The table covers 6 crystals that contain aluminium. Its columns give the shear modulus, bulk modulus and band gap, as calculated with PBE+D3(BJ) in VASP.

```
crystal   structure  shear modulus (GPa)  bulk modulus (GPa)  band gap (eV)
AlHO2          Pnnm                161.2              217.35           6.14
AlB2PN2          Cm                 50.2               80.62           0.61
Al3As2P       I-4m2                 42.6               78.19           1.43
Al3SbAs2      I-4m2                 35.7               65.73           1.17
Al2SbAs        P3m1                 32.5               61.32           0.34
AlGa3Sb4      P-43m                 30.2               52.11           0.31
```

Crystals with a larger band gap mostly have a higher shear modulus as well. The tendency does not hold for Al3As2P and AlB2PN2. The band gap of Al3As2P is larger: 1.43 eV against 0.61 eV. But its shear modulus is lower: 42.6 GPa against 50.2 GPa.